Shear modulus, formation energy and volume per atom of crystals of space group Immm: calculated values

The table below lists the shear modulus, formation energy and volume per atom of 13 crystals of space group Immm, as they were calculated with SevenNet-l3i5 in SevenNet.

<table>
<tr><th>crystal</th><th>shear modulus (GPa)</th><th>formation energy (eV/atom)</th><th>volume per atom (Å³)</th></tr>
<tr><td>BiSbTe3</td><td>9</td><td>-0.062</td><td>33.6</td></tr>
<tr><td>Al3GaTe3Se</td><td>30</td><td>-0.237</td><td>24.1</td></tr>
<tr><td>Mg2SnS3</td><td>28</td><td>-1.006</td><td>20.2</td></tr>
<tr><td>AlMo3</td><td>51</td><td>-0.104</td><td>15.6</td></tr>
<tr><td>CoPt2Si6</td><td>25</td><td>-0.475</td><td>14.8</td></tr>
<tr><td>ZrCo2Si6</td><td>50</td><td>-0.467</td><td>14.5</td></tr>
<tr><td>NiRu2Si6</td><td>37</td><td>-0.423</td><td>14.3</td></tr>
<tr><td>YSc2N3</td><td>121</td><td>-1.827</td><td>12.7</td></tr>
<tr><td>Zr2VN3</td><td>106</td><td>-1.411</td><td>11.2</td></tr>
<tr><td>Ta2CrN3</td><td>61</td><td>-0.731</td><td>10.2</td></tr>
<tr><td>NaLi2F3</td><td>32</td><td>-2.862</td><td>10.1</td></tr>
<tr><td>Ti2TaN3</td><td>104</td><td>-1.526</td><td>10.0</td></tr>
<tr><td>LaCr2B6</td><td>134</td><td>-0.580</td><td>9.6</td></tr>
</table>

Crystals with a higher formation energy tended to have a larger volume per atom as well. This did not hold for LaCr2B6 and YSc2N3. The formation energy of LaCr2B6 was higher (-0.580 eV/atom against -1.827 eV/atom), while its volume per atom was smaller (9.6 Å³ against 12.7 Å³). The values of the formation energy spanned the range between NaLi2F3, with -2.862 eV/atom, and BiSbTe3, with -0.062 eV/atom.